# Calculated band gaps of crystals of space group P-3m1 that contain oxygen

Calculations with PBEsol in CP2K 2026.2 provided the band gaps of 10 crystals of space group P-3m1 that contain oxygen, which are summarized in the table below. Before these calculations, all structures were relaxed with PBE. Unlike the other columns, the mean atomic mass is taken from the formula and not from the calculations.

| crystal | mean atomic mass (u) | band gap (eV) |
|---|---|---|
| Lu2O3 | 79.59 | 3.7 |
| HfSn2O6 | 56.88 | 1.2 |
| Ba2SrZr3O9 | 52.00 | 3.1 |
| Ce2ZrO6 | 51.94 | 1.8 |
| La3Ti2AlO9 | 45.56 | 0.0 |
| La3TiAl2O9 | 44.17 | 0.0 |
| HfV2O6 | 41.82 | 0.0 |
| HfTi2O6 | 41.14 | 1.5 |
| YScMn2O6 | 33.97 | 0.0 |
| YScV2O6 | 33.17 | 0.0 |

The band gap and the mean atomic mass tend to rise together: a larger band gap usually comes with a higher mean atomic mass. Not every pair follows the rule. For HfTi2O6 the band gap is 1.5 eV and for La3Ti2AlO9 it is 0.0 eV, yet the mean atomic mass of HfTi2O6 (41.14 u) is lower than that of La3Ti2AlO9 (45.56 u). The comparison of Ce2ZrO6 with HfSn2O6 also runs against the tendency. Although the band gap of Ce2ZrO6 is larger (1.8 eV against 1.2 eV), its mean atomic mass of 51.94 u is lower than the 56.88 u found for HfSn2O6.